### Calculated change in volume per atom and distance to the site's neighbours for point defects in crystals that contain selenium

This brief collects calculated values of change in volume per atom and distance to the site's neighbours for 18 point defects in crystals that contain selenium. All calculations were done with PET-OMAD-S+D3(BJ) in UPET.

| crystal | crystal structure | defect | change in volume (%) | mean distance to neighbours (Å) |
|---|---|---|---|---|
| GaCuSe2 | I-42d | 6.25% Cl | 0.427 | 2.499 |
| Cd5Se2S3 | I-4m2 | 10% Ag | -1.073 | 2.503 |
| W4SeS7 | P3m1 | P-doped, cell of 48 atoms | -0.390 | 2.437 |
| BiSbTeSe2 | P2/m | 6.25% P | -1.017 | 2.677 |
| Sb2TeSeS | P2/m | 25% Hg | -3.498 | 2.865 |
| Ga2In2TeSe3 | Cm | Br-doped, +1% biaxial strain in the (100) plane, cell of 32 atoms | 0.529 | 2.788 |
| Hg2TeSe | R3m | Cu-doped, cell of 28 atoms | -3.187 | 2.420 |
| Zn2SeS | R3m | Al-doped, cell of 28 atoms | 0.583 | 2.319 |
| BiSe | P-3m1 | 16.7% Sb | -1.297 | 2.875 |
| WSe2 | Pmn2_1 | 6.25% Sb | 0.489 | 2.786 |
| W2Mo2Te5Se3 | Cm | 20% Sb | -1.063 | 2.751 |
| GaInTeSe | R3m | 25% I, −1.5% biaxial strain in the (0001) plane | 0.768 | 2.803 |
| BiSbTe2Se | R3m | Pb-doped, cell of 35 atoms | 0.369 | 3.047 |
| W2TeSe3 | P3m1 | 8.33% Sb | 1.181 | 2.718 |
| Zn4Cd8Te4Se5S3 | P1 | 6.25% Au | -1.055 | 2.654 |
| Mo4Se5S3 | P3m1 | 11.1% P | -0.177 | 2.432 |
| HfSe2 | CdI2 type | P-doped, −0.75% biaxial strain in the (0001) plane, cell of 27 atoms | -0.425 | 2.517 |
| Bi2Sb2Te5Se | R3m | 16.7% Pb | -0.130 | 3.125 |

The change in volume per atom does not follow the distance to the site's neighbours in any clear way across this set.